## Transverse speed of sound, minimum optical phonon frequency and Poisson's ratio calculated for crystals that contain germanium

In this example, 11 crystals that contain germanium are compared. Their transverse speed of sound, minimum optical phonon frequency and Poisson's ratio were calculated with PET-OMat-S, using UPET.

```
crystal,transverse speed of sound (km/s),min. optical phonon at Γ (cm⁻¹),Poisson's ratio
Si7GeC8 (P3m1),7.077,95,0.16
ZrTi2VSi6Ge2 (C2),4.344,138,0.21
Si9Ge (Cm),4.745,106,0.22
Si4Ge7Sn3 (R3m),2.799,30,0.24
Ge2SnTe2Se (P3m1),1.723,43,0.26
Mo10Si3Ge3 (Fmm2),3.458,104,0.29
GeSnTeS (P4/mmm),2.136,-166,0.30
VCo4Ge (Pmc2_1),2.967,71,0.32
Pt2SiGe (P4mm),1.872,64,0.37
InNi4Ge (P-6m2),1.886,-55,0.40
Ni4HgGe (P-6m2),1.373,-63,0.44
```

Of all crystals in the table, ZrTi2VSi6Ge2 has the highest minimum optical phonon frequency, 138 cm⁻¹, while GeSnTeS has the lowest minimum optical phonon frequency, −166 cm⁻¹. As a rule, crystals with a higher minimum optical phonon frequency are seen to have a higher transverse speed of sound as well, although there are exceptions. Not all crystals follow the trend, as Ge2SnTe2Se and GeSnTeS show. The minimum optical phonon frequency is higher for Ge2SnTe2Se (43 cm⁻¹ versus −166 cm⁻¹), but the transverse speed of sound of Ge2SnTe2Se, 1.723 km/s, is lower than that of GeSnTeS, 2.136 km/s.

Imaginary phonon frequencies are reported in the table as negative values. It follows from such a value that the structure is unstable in its present form.